### Mean nearest-neighbour distance and work function of films with (001) faces: calculated values

Please find below the mean nearest-neighbour distance and work function of 11 films with (001) faces, which I calculated with PBEsol in VASP.

```json
[
  {"crystal": "Ni3Ag2Sn2(001)", "crystal structure": "C2/m", "film": "10.0 Å", "mean nearest-neighbour distance (Å)": 2.507, "work function (eV)": 4.3},
  {"crystal": "Al4FeCo(001)", "crystal structure": "–", "film": "13 Å, Fe at the surface", "mean nearest-neighbour distance (Å)": 2.456, "work function (eV)": 4.7},
  {"crystal": "Mg3Al4Ga2Cu3(001)", "crystal structure": "–", "film": "11 Å, Ga at the surface", "mean nearest-neighbour distance (Å)": 2.531, "work function (eV)": 4.5},
  {"crystal": "AgO(001)", "crystal structure": "I4_1/a", "film": "4.6 Å", "mean nearest-neighbour distance (Å)": 2.031, "work function (eV)": 5.6},
  {"crystal": "Ta2CoO6(001)", "crystal structure": "P4_2/mnm", "film": "9.0 Å", "mean nearest-neighbour distance (Å)": 1.880, "work function (eV)": 5.4},
  {"crystal": "HfWO4(001)", "crystal structure": "P2_1", "film": "10.3 Å", "mean nearest-neighbour distance (Å)": 2.005, "work function (eV)": 2.7},
  {"crystal": "YbSi(001)", "crystal structure": "Cmcm", "film": "3.8 Å", "mean nearest-neighbour distance (Å)": 2.655, "work function (eV)": 3.0},
  {"crystal": "MnFe2(001)", "crystal structure": "Fmmm", "film": "17.8 Å", "mean nearest-neighbour distance (Å)": 2.387, "work function (eV)": 5.0},
  {"crystal": "CoCu5(001)", "crystal structure": "P2/m", "film": "12.4 Å", "mean nearest-neighbour distance (Å)": 2.473, "work function (eV)": 5.0},
  {"crystal": "Zn3Sn3Sb4P2(001)", "crystal structure": "–", "film": "14 Å, P at the surface", "mean nearest-neighbour distance (Å)": 2.742, "work function (eV)": 5.2},
  {"crystal": "Fe(001)", "crystal structure": "bcc", "film": "4.2 Å", "mean nearest-neighbour distance (Å)": 2.408, "work function (eV)": 3.9}
]
```

Across these crystals, the work function and the mean nearest-neighbour distance vary without any clear relation to each other.